## Table of maximum zone-centre phonon frequency without LO shift and minimum optical phonon frequency for crystals that contain magnesium

This table gives calculated maximum zone-centre phonon frequency without LO shift and minimum optical phonon frequency for 20 crystals that contain magnesium. The method is SevenNet-l3i5, and the calculations were done in SevenNet 0.13.0.

```
crystal       structure  max. phonon at Γ, no LO shift (cm⁻¹)  min. optical phonon at Γ (cm⁻¹)
Mg2SnPI3         P4/mmm                                 217.1                           -141.0
MgZnCd2Te4         P3m1                                 231.7                             24.3
MgSnPb4S6          P2/m                                 258.1                             28.2
Mg4Te2SeS        P4/mmm                                 272.1                           -101.7
Mg4Te3Se           P3m1                                 275.4                             32.4
MgSc3O            Pm-3m                                 302.9                             82.9
MgCu2       cubic Laves                                 316.6                             85.0
Mg4GeC           P4/mmm                                 340.6                             91.8
MgZn2CdS4          Amm2                                 344.3                             31.7
Ba3MgP2O         P4/mmm                                 446.0                           -118.0
MgZn3Cu2O6           R3                                 491.1                             61.2
MgZnCdO3           P3m1                                 498.9                             97.4
Mg6FeNiO8         Fm-3m                                 500.7                           -118.9
MgHgO2             P3m1                                 516.5                             65.1
Mg2Sn3O5           C2/m                                 592.2                           -159.9
Mg2TiGeO6          C2/m                                 680.2                           -197.1
Mg3HfSn2O9       P4/mmm                                 843.4                           -274.3
Mg2HfTiO6         Fm-3m                                 926.5                           -299.9
Mg3NiSi2O8       Pmc2_1                                 929.6                             95.5
RbMg2BO3F2          R32                                1238.8                             38.7
```

The minimum optical phonon frequency and the maximum zone-centre phonon frequency without LO shift show no clear relation in this table.

Read a negative frequency in the table as an imaginary one. Its presence means this form of the structure is not stable.